## The minimum direct gap, volume per atom and density of crystals that contain scandium from calculation

All values in the table were calculated with PBE in CP2K and give the minimum direct gap, volume per atom and density of 10 crystals that contain scandium.

| crystal | structure | minimum direct gap (eV) | volume per atom (Å³) | density (g/cm³) |
|---|---|---|---|---|
| YScN2 | P3m1 | 2.1 | 15.70 | 4.280 |
| ScAl2In2N5 | R3m | 1.2 | 13.64 | 4.851 |
| ScBiO3 | cubic perovskite | 0.9 | 13.61 | 7.370 |
| LuScF6 | P2/m | 5.0 | 13.41 | 5.169 |
| YScAl2Ga4N8 | I-4m2 | 2.2 | 12.68 | 4.738 |
| YScTa2O8 | P2 | 4.2 | 12.37 | 6.977 |
| ScAlGaBiO6 | R3 | 3.0 | 11.36 | 6.528 |
| Sc4GaN5 | R-3m | 1.4 | 11.15 | 4.758 |
| Sc3Ga2N5 | I4/mmm | 0.3 | 10.92 | 5.236 |
| ScAlBN3 | P-3m1 | 1.2 | 10.44 | 3.307 |

LuScF6 has the largest minimum direct gap in the table (5.0 eV), and Sc3Ga2N5 has the smallest minimum direct gap (0.3 eV). The minimum direct gap and the volume per atom show no clear relation in this table. The mean minimum direct gap is 1.4 eV for the 6 crystals that contain nitrogen and 3.3 eV for the others.